Calculated values of surface energy and mean nearest-neighbour distance are given for 12 films with (010) faces that contain aluminium. The calculations used PET-OMat-S in UPET.

| crystal | crystal structure | film | surface energy (J/m²) | mean nearest-neighbour distance (Å) |
|---|---|---|---|---|
| TiAl(010) | C2/m | 4.4 Å | 1.781 | 2.664 |
| AlGa2In2As5(010) | Cm | 6.2 Å | 0.547 | 2.511 |
| ScAlN2(010) | Cm | 15.4 Å | 1.559 | 1.925 |
| Al4GaAs5(010) | Cm | 4.0 Å | 0.553 | 2.420 |
| MgAl2(010) | Cmmm | 6.3 Å | 0.726 | 2.859 |
| GaAlAs2(010) | Cm | 6.0 Å | 0.669 | 2.468 |
| Al3Cu(010) | C2/m | 4.2 Å | 1.087 | 2.667 |
| Al3CoNi2(010) | Cmmm | 6.1 Å | 1.550 | 2.453 |
| TaAl2Pt(010) | Pmc2_1 | 5.7 Å | 2.059 | 2.613 |
| Ga3AlAs4(010) | Cm | 6.1 Å | 0.557 | 2.464 |
| InAlN2(010) | Cm | 5.0 Å | 1.622 | 1.918 |
| Ba2AlSb(010) | Amm2 | 10.5 Å | 0.452 | 3.175 |

The mean nearest-neighbour distance of Ba2AlSb(010) is the largest in the table, at 3.175 Å, and that of InAlN2(010) the smallest, at 1.918 Å. No clear link between the mean nearest-neighbour distance and the surface energy appears in these data. A similar mean nearest-neighbour distance does not mean a similar surface energy. For TiAl(010) and Al3Cu(010) the mean nearest-neighbour distance is 2.664 Å and 2.667 Å, but the surface energy is 1.781 J/m² and 1.087 J/m².